We calculated the basal-plane Drude plasma energy and product of resistivity and mean free path of 15 crystals of space group R-3m with r2SCAN in the unnamed code, and the table summarizes the results. All structures used here were first relaxed with PBEsol. The mean atomic mass in the table is not a result of the calculations. It follows directly from the formula.

| crystal | basal-plane Drude plasma energy (eV) | mean atomic mass (u) | resistivity × mean free path (×10⁻¹⁶ Ω m²) |
|---|---|---|---|
| Hf2PC | 6.0 | 100.0 | 13.215 |
| Hf2CO | 7.1 | 96.2 | 12.016 |
| Ba2N | 2.6 | 96.2 | 33.146 |
| Hf2CN | 7.1 | 95.7 | 10.303 |
| Hf2BC | 6.4 | 95.0 | 10.455 |
| TaSiGe2 | 5.9 | 88.6 | 12.540 |
| PtSnO2 | 5.4 | 86.4 | 14.283 |
| Zn3In2 | 8.4 | 85.2 | 10.300 |
| CoPtO2 | 6.0 | 71.5 | 22.095 |
| Zn3Ga2 | 9.8 | 67.1 | 6.949 |
| TaSiC2 | 5.6 | 58.3 | 10.680 |
| TaSiB2 | 6.6 | 57.7 | 7.391 |
| Li3In2 | 5.9 | 50.1 | 16.747 |
| NaTiS2 | 4.2 | 33.7 | 16.234 |
| Li3Ga2 | 6.0 | 32.1 | 15.344 |

- Looking at the basal-plane Drude plasma energy column, the largest value is 9.8 eV for Zn3Ga2 and the smallest is 2.6 eV for Ba2N.
- Crystals with a higher basal-plane Drude plasma energy mostly have a smaller product of resistivity and mean free path, though this is a tendency and not a strict rule.
- CoPtO2 and PtSnO2 go against this trend. CoPtO2 has the higher basal-plane Drude plasma energy of the two (6.0 eV against 5.4 eV), yet its product of resistivity and mean free path (22.095 ×10⁻¹⁶ Ω m²) is larger than that of PtSnO2 (14.283 ×10⁻¹⁶ Ω m²).